**Crystals that contain tellurium and their calculated densities**

Listed here are 10 crystals that contain tellurium together with their densities, which were computed with PBE using VASP. The column of mean atomic masses is taken from the formulas and does not come from the calculations.

\begin{tabular}{lrr}
\hline
crystal & density (g/cm³) & mean atomic mass (u) \\
\hline
BeTeS4 (I-4) & 2.96 & 44 \\
Mg2ZnTe3 (P6\_3mc) & 4.19 & 83 \\
Mg7ZnCd2Te10 (P1) & 4.20 & 87 \\
ZnBe2Te5 (P-4m2) & 5.26 & 90 \\
As2Te (P4\_2/mmc) & 5.43 & 92 \\
HfGa2Te3 (I4/mmm) & 5.47 & 117 \\
BiTe4 (Im-3m) & 6.31 & 144 \\
TiTl2Te3 (P-3m1) & 7.25 & 140 \\
InTlTe (P-6m2) & 7.38 & 149 \\
Nb3MoTe2 (P-3m1) & 9.25 & 105 \\
\hline
\end{tabular}

At one end of the range stands Nb3MoTe2, whose density of 9.25 g/cm³ is the highest in the table, and at the other end BeTeS4, with 2.96 g/cm³. The density and the mean atomic mass tend to rise together: where the density is higher, the mean atomic mass is mostly higher too. The tendency does not hold for every pair. Nb3MoTe2 has the higher density (9.25 g/cm³ against 6.31 g/cm³ for BiTe4), yet its mean atomic mass of 105 u is lower than that of BiTe4, at 144 u. Density is the mean atomic mass over the volume per atom, so BiTe4 can be less dense than Nb3MoTe2 while having heavier atoms only if they take up more room. They do, at 37.88 Å³ per atom against 18.84 Å³. Taken separately, the 3 crystals that contain zinc average 4.55 g/cm³ in density, and the rest average 6.29 g/cm³.